Table of change in volume per atom and distance to the site's neighbours for iron-doped crystals

For 8 iron-doped crystals I calculated the change in volume per atom and distance to the site's neighbours with PET-OMat-S, using UPET, and collected the results below.

```
crystal   crystal structure                                                             defect  change in volume (%)  mean distance to neighbours (Å)
MgO                wurtzite                                         Fe-doped, cell of 36 atoms                 0.414                             2.06
GaAs                  I-4m2  Fe-doped, +3% biaxial strain in the (001) plane, cell of 32 atoms                -0.551                             2.42
LiO                P6_3/mmc                                         Fe-doped, cell of 72 atoms                 0.715                             2.15
BaNiO2                 Cmcm                                         Fe-doped, cell of 32 atoms                 0.478                             1.90
HfSiO4             I4_1/amd                                         Fe-doped, cell of 48 atoms                 1.758                             1.83
AlGa2As3               Imm2                                         Fe-doped, cell of 30 atoms                -0.541                             2.42
Si3N4                  P31c                                         Fe-doped, cell of 28 atoms                 0.842                             1.84
ZnCdO2                 P3m1                                         Fe-doped, cell of 36 atoms                 0.345                             2.07
```

Of all the crystals here, Fe-doped GaAs has the smallest change in volume per atom, -0.551 %, and Fe-doped HfSiO4 the largest, 1.758 %. On the whole, change in volume per atom goes down as distance to the site's neighbours goes up: where the distance to the site's neighbours is larger, the change in volume per atom tends to be smaller. Compare Fe-doped LiO and Fe-doped MgO: Fe-doped LiO has a distance to the site's neighbours of 2.15 Å and Fe-doped MgO one of 2.06 Å, so Fe-doped LiO has the larger distance to the site's neighbours. Its change in volume per atom is larger, though: 0.715 % for Fe-doped LiO, 0.414 % for Fe-doped MgO.